**A table of maximum shift of a host atom and defect formation energy for point defects in crystals that contain aluminium**

The table below gives the maximum shift of a host atom and defect formation energy for 10 point defects in crystals that contain aluminium. All numbers come from PBE calculations run in VASP.

```
crystal,crystal structure,defect,max. shift of a host atom (Å),defect formation energy (eV)
AlAs,zinc blende,"Al vacancy, cell of 31 atoms",0.099,3.099
Al10CuPt4,I4/mmm,"Al vacancy (site 1 of 3), cell of 29 atoms",0.040,2.328
AlGaAsN,P3m1,"Ga-on-Al antisite (4-fold site), cell of 32 atoms",0.022,0.303
Al5AgS8,F-43m,"Al vacancy (6-fold site), cell of 27 atoms",0.181,4.977
Al2Ga3InP6,Cm,"P interstitial, cell of 25 atoms",1.048,3.117
MgZnAl4O8,F-43m,"Al vacancy, cell of 27 atoms",0.233,11.467
GaAlN2,P3m1,"Al-on-Ga antisite (site 1 of 3), cell of 48 atoms",0.062,-1.905
Sc3AlInN5,R3m,"Sc vacancy (site 3 of 3), cell of 29 atoms",0.169,8.793
Al6Co2Ni3Ir,I4/mmm,"Al vacancy (14-fold site), cell of 23 atoms",0.086,2.555
Al2Ga2BP5,R3m,"P vacancy (next to 3 B and 1 Ga), cell of 29 atoms",0.661,2.380
```

The table spans values of the maximum shift of a host atom from 0.022 Å to 1.048 Å. The top value is found for the P interstitial in Al2Ga3InP6. The bottom value is found for the Ga-on-Al antisite in AlGaAsN. The columns for maximum shift of a host atom and defect formation energy show a trend. The defect formation energy mostly increases as the maximum shift of a host atom increases. The trend does not hold for the P vacancy in Al2Ga2BP5 and the Sc vacancy in Sc3AlInN5. The P vacancy in Al2Ga2BP5 has a maximum shift of a host atom of 0.661 Å, while the Sc vacancy in Sc3AlInN5 has 0.169 Å. However, the P vacancy in Al2Ga2BP5 has a defect formation energy of 2.380 eV, which is lower than the 8.793 eV of the Sc vacancy in Sc3AlInN5.

Two conditions apply to the defects. They are neutral. Their energies are taken relative to the pure elements, with which atoms are exchanged.